### Surface energy, work function and density of states near the Fermi level of films that contain silicon

These 10 films that contain silicon are listed with their surface energy, work function and density of states near the Fermi level, which we calculated with PBEsol in Quantum ESPRESSO 7.5.

<table>
<tr><th>crystal</th><th>crystal structure</th><th>film</th><th>surface energy (J/m²)</th><th>work function (eV)</th><th>DOS within 0.2 eV of the Fermi level (states/eV per atom)</th></tr>
<tr><td>Ta2VSi6(001)</td><td>C222</td><td>19.4 Å</td><td>2.591</td><td>4.05</td><td>0.6</td></tr>
<tr><td>W2MoSi6(110)</td><td>I4/mmm</td><td>6.8 Å</td><td>2.502</td><td>4.36</td><td>0.7</td></tr>
<tr><td>NbWSi4(001)</td><td>I4_1/amd</td><td>8.0 Å</td><td>2.381</td><td>4.34</td><td>0.4</td></tr>
<tr><td>NiSi(010)</td><td>Pmmn</td><td>11.5 Å</td><td>1.931</td><td>4.96</td><td>0.4</td></tr>
<tr><td>HfTiSi3Ge(100)</td><td>C2</td><td>8.6 Å</td><td>1.818</td><td>4.16</td><td>0.5</td></tr>
<tr><td>PdSi(100)</td><td>Pnma</td><td>5.6 Å</td><td>1.786</td><td>5.03</td><td>0.4</td></tr>
<tr><td>TiPtSi2(010)</td><td>Pmn2_1</td><td>11.2 Å</td><td>1.766</td><td>4.04</td><td>0.8</td></tr>
<tr><td>CoNiIrSi6(100)</td><td>I4mm</td><td>5.7 Å</td><td>1.680</td><td>4.94</td><td>0.4</td></tr>
<tr><td>TiVSi2(010)</td><td>Cmmm</td><td>4.2 Å</td><td>1.427</td><td>3.93</td><td>0.8</td></tr>
<tr><td>Si7C(11-20)</td><td>R3m</td><td>7.3 Å</td><td>1.136</td><td>4.98</td><td>0.2</td></tr>
</table>

The work function spans from TiVSi2(010), at 3.93 eV, to PdSi(100), at 5.03 eV. As the density of states near the Fermi level goes up, the work function mostly goes down. The trend fails for W2MoSi6(110) and HfTiSi3Ge(100). W2MoSi6(110) leads in density of states near the Fermi level, 0.7 states/eV per atom to 0.5 states/eV per atom, and yet its work function of 4.36 eV is larger than the 4.16 eV of HfTiSi3Ge(100). The 3 crystals that contain titanium have a mean work function of 4.04 eV. For the others it is 4.67 eV.